**Calculated band gap and volume per atom of crystals of three elements**

Set: 15 crystals of three elements. Quantities: band gap and volume per atom. Source: r2SCAN calculations in the unnamed plane-wave code.

| crystal | structure | band gap (eV) | volume per atom (Å³) |
|---|---|---|---|
| ScAl3N4 | Imm2 | 3.1 | 10.6 |
| Zr3TiC4 | Pmmm | 0.0 | 12.4 |
| SrTaN2 | P6_3/mmc | 0.0 | 13.1 |
| ZrReH | P4/nmm | 0.0 | 13.2 |
| KZnF3 | P4/mmm | 4.5 | 13.3 |
| In2CdO4 | spinel | 1.6 | 13.9 |
| Ta4Re4H | P2 | 0.0 | 14.7 |
| Mg2SO | P-4m2 | 2.2 | 16.5 |
| InB3As4 | I-42m | 0.8 | 16.8 |
| Y2GeH2 | P-3m1 | 0.0 | 17.7 |
| HfTl2F6 | Fm-3m | 5.3 | 18.5 |
| SrCu2As2 | I4/mmm | 0.0 | 19.0 |
| Ga4As3N | I-42m | 0.5 | 19.3 |
| RuSbS3 | cubic perovskite | 0.0 | 19.7 |
| RbAgBr2 | R-3m | 2.8 | 31.3 |

The volume per atom spans from 10.6 Å³ for ScAl3N4 to 31.3 Å³ for RbAgBr2. Sorting by volume per atom does not sort the band gap in any clear way. Volume per atom: 13.1 Å³ for SrTaN2, 13.3 Å³ for KZnF3. Band gap: 0.0 eV and 4.5 eV. Close in the first, clearly apart in the second.